Computed transverse speed of sound, volume per atom, Poisson's ratio and elastic constant C12 for crystals of the Cu3Au type

Below are 14 crystals of the Cu3Au type with their transverse speed of sound, volume per atom, Poisson's ratio and elastic constant C12, each calculated with MACE-MPA-0 using MACE.

| crystal | transverse speed of sound (km/s) | volume per atom (Å³) | Poisson's ratio | C12 (GPa) |
|---|---|---|---|---|
| La3Pb | 1.63 | 32.69 | 0.26 | 29.59 |
| SrPb3 | 1.33 | 32.11 | 0.28 | 23.15 |
| La3Sn | 1.84 | 32.09 | 0.25 | 29.52 |
| CaSn3 | 1.71 | 27.19 | 0.31 | 33.57 |
| LuTl3 | 1.16 | 26.42 | 0.35 | 44.07 |
| HfIr3 | 2.76 | 15.67 | 0.26 | 201.15 |
| TaIr3 | 3.27 | 15.12 | 0.26 | 269.39 |
| Al3Pt | 1.82 | 14.75 | 0.41 | 109.03 |
| TiRh3 | 3.32 | 14.41 | 0.28 | 169.72 |
| VZn3 | 3.00 | 14.05 | 0.28 | 102.98 |
| Ir3Si | 2.65 | 14.01 | 0.34 | 275.33 |
| Ni3Pt | 2.71 | 12.21 | 0.31 | 172.90 |
| NbCo3 | 3.41 | 12.16 | 0.30 | 185.28 |
| ZnNi3 | 2.78 | 11.47 | 0.32 | 139.61 |

In most pairs of crystals, the one with the higher transverse speed of sound has the smaller volume per atom. Compared with Ir3Si, TaIr3 has a higher transverse speed of sound (3.27 km/s against 2.65 km/s) and still a volume per atom that is larger (15.12 Å³ against 14.01 Å³).